# Transverse speed of sound and bulk modulus across crystals that contain nickel, as calculated

The transverse speed of sound and bulk modulus shown for these 12 crystals that contain nickel are calculated values, obtained with PBE in the unnamed plane-wave code. The mean atomic mass is not a calculated result. It follows directly from the chemical formula.

```
crystal         structure  mean atomic mass (u)  transverse speed of sound (km/s)  bulk modulus (GPa)
NiPtRh2Pb8           P422                 176.4                             1.405               75.10
NiRhPb4              I422                 165.1                             1.498               73.19
Ni2AuSn            P4/mmm                 108.3                             1.842              146.84
NiRu5              Pmn2_1                  94.0                             3.585              290.05
YNiSb        half-Heusler                  89.8                             2.834               90.65
ZrNiP2             P4/nmm                  53.0                             3.634              153.76
Ti4CrFe2Ni            R3m                  51.7                             3.342              176.56
Al6CoNi3Ru2          Cmmm                  49.9                             3.747              176.54
RbKNiO2              Cmcm                  43.1                             1.988               25.44
Al2CoNi           Heusler                  42.9                             3.599              161.84
ZrNiF6              Fm-3m                  33.0                             3.233               82.84
NaNiO2               C2/m                  28.4                             3.720              107.99
```

At the top stands Al6CoNi3Ru2, whose transverse speed of sound of 3.747 km/s is the highest in the table. At the other end lies NiPtRh2Pb8, at 1.405 km/s. Sorting the table by transverse speed of sound reveals a broad trend: crystals with a higher transverse speed of sound mostly have a higher bulk modulus too. One pair that goes against it is NaNiO2 and Ti4CrFe2Ni. Although NaNiO2 has the higher transverse speed of sound, 3.720 km/s compared with 3.342 km/s, its bulk modulus of 107.99 GPa is lower than the 176.56 GPa of Ti4CrFe2Ni.